The following table collects maximum shift of a host atom, gap between filled and empty levels and defect formation energy for 8 point defects in crystals that contain oxygen. These are calculated values, obtained with WC using SIESTA.

```
crystal     crystal structure                                                                defect  max. shift of a host atom (Å)  gap between filled and empty levels (eV)  defect formation energy (eV)
TiSiO4                  F-43m                                           O vacancy, cell of 23 atoms                          0.326                                      2.66                          5.55
SiSn3O8                  Cmmm                            O vacancy (next to 1 Si), cell of 23 atoms                          0.640                                      1.66                          3.68
AlGa2InO6                  Cm                   O vacancy (next to 1 Al and 2 Ga), cell of 29 atoms                          0.661                                      1.53                          5.39
Ti3PbO8                  Cmmm              O vacancy (next to 1 O, 1 Pb and 2 Ti), cell of 23 atoms                          0.845                                      1.30                          0.97
Mg3Zn2CdO6               P3m1                     Zn-on-Mg antisite (site 2 of 3), cell of 36 atoms                          0.027                                      0.87                          2.35
Zn2SiO4                 I-42d                                     Li interstitial, cell of 29 atoms                          0.281                                      0.00                          0.61
GaCuO2               P6_3/mmc  Ga vacancy, −1% biaxial strain in the (0001) plane, cell of 31 atoms                          0.167                                      0.00                          7.34
LaNbO4                 I4_1/a                                          La vacancy, cell of 23 atoms                          0.446                                      0.00                         14.81
```

The defect formation energy and the maximum shift of a host atom seem to vary independently of each other in this table. Of all the crystals listed, the La vacancy in LaNbO4 has the highest defect formation energy, at 14.81 eV. The lowest defect formation energy belongs to the Li interstitial in Zn2SiO4, at 0.61 eV. These energies describe neutral defects, where any added or removed atoms are exchanged with the pure elements.